A comparison of transverse speed of sound and elastic constant C33 for crystals of space group R3m that contain sulfur

The table below lists the transverse speed of sound and elastic constant C33 of 9 crystals of space group R3m that contain sulfur, all of which were calculated with MACE-MPA-0 in MACE.

```
crystal     transverse speed of sound (km/s)  C33 (GPa)
Zn5SeS4                                 2.66      128.5
Zn4Te2SeS                               2.03       95.1
ZnHgS2                                  1.92      112.4
YTlSeS                                  1.91       64.0
Sn2Pb3Se4S                              1.72       61.0
Ge4Te3S                                 1.69       32.9
Cd2TeS                                  1.64       69.2
Hg4Te2SeS                               1.40       68.9
ScCdSbS                                 1.37       51.8
```

Crystals with a higher transverse speed of sound tend to have a higher elastic constant C33 as well, although this is a general tendency and not a strict rule. When YTlSeS and Cd2TeS are compared, the tendency is reversed: YTlSeS has the higher transverse speed of sound, 1.91 km/s against 1.64 km/s, yet its elastic constant C33 is lower, 64.0 GPa against 69.2 GPa.

The crystals Sn2Pb3Se4S and Hg4Te2SeS break the pattern as well, since Sn2Pb3Se4S combines the higher transverse speed of sound of the two (1.72 km/s vs. 1.40 km/s) with a lower elastic constant C33 (61.0 GPa vs. 68.9 GPa). At 2.66 km/s, the transverse speed of sound of Zn5SeS4 is the highest in the table, whereas ScCdSbS has the lowest transverse speed of sound, with 1.37 km/s. ZnHgS2 and YTlSeS have nearly the same transverse speed of sound (1.92 km/s and 1.91 km/s), but their elastic constant C33 differs clearly, being 112.4 GPa for ZnHgS2 and 64.0 GPa for YTlSeS. Among the 3 crystals that contain zinc, the transverse speed of sound averages 2.20 km/s, whereas the other crystals average 1.62 km/s.